The following table gives the volume per atom and density of 9 crystals of three elements. The values are results of PET-MAD-S 1.6 calculations carried out in UPET 0.3.1. The mean atomic mass is fixed by the composition and is not an outcome of the calculations.

| crystal | structure | volume per atom (Å³) | density (g/cm³) | mean atomic mass (u) |
|---|---|---|---|---|
| MgCd5Te6 | P3m1 | 34.984 | 5.348 | 112.66 |
| BiCl2F | P4/mmm | 33.016 | 3.758 | 74.72 |
| AgBiS2 | R3m | 27.354 | 5.782 | 95.24 |
| PdPtSi4 | R-3m | 15.196 | 7.537 | 68.97 |
| TiVGe4 | F222 | 15.044 | 7.162 | 64.89 |
| BiSbO4 | Cmcm | 13.661 | 7.997 | 65.79 |
| TaAgN2 | R-3m | 13.456 | 9.775 | 79.21 |
| Ga2MoB2 | Imm2 | 12.435 | 6.864 | 51.40 |
| Ni2SO | P4/mmm | 10.846 | 6.333 | 41.36 |

On the whole, the mean atomic mass is higher where the volume per atom is larger. A departure from this is found for PdPtSi4 and TaAgN2. Although the volume per atom of PdPtSi4 is larger (15.196 Å³ versus 13.456 Å³), its mean atomic mass is lower (68.97 u versus 79.21 u). Of the crystals in the table, MgCd5Te6 has the largest volume per atom, at 34.984 Å³, and Ni2SO the smallest, at 10.846 Å³.